We report the gap between filled and empty levels and outward shift of the neighbours of 6 point defects in crystals that contain phosphorus. The values were obtained from PBE calculations in the unnamed plane-wave code.

```
crystal        crystal structure                                                      defect  gap between filled and empty levels (eV)  mean outward shift of neighbours (Å)
AlGa4In3P8                    Pm           In-on-Ga antisite (site 2 of 4), cell of 32 atoms                                      1.06                                 0.118
Ga2In3As2P3                   Cm  Ga-on-In antisite (next to 1 As and 3 P), cell of 30 atoms                                      0.13                                -0.141
AlGa2In3As3P3               P31m  P-on-As antisite (next to 1 Al and 3 In), cell of 36 atoms                                      0.10                                -0.064
Al7As6P                      R3m            P-on-Al antisite (site 3 of 7), cell of 56 atoms                                      0.00                                 0.043
Ga3AsP2                     P3m1                  Ga vacancy (next to 4 P), cell of 23 atoms                                      0.00                                -0.054
MoPBr                          –                          P vacancy, sheet, cell of 35 atoms                                      0.00                                 0.079
```

A mean gap between filled and empty levels of 0.43 eV is found for the 3 crystals that contain indium, while the other crystals average 0.00 eV. We find no clear link between the outward shift of the neighbours and the gap between filled and empty levels in this set.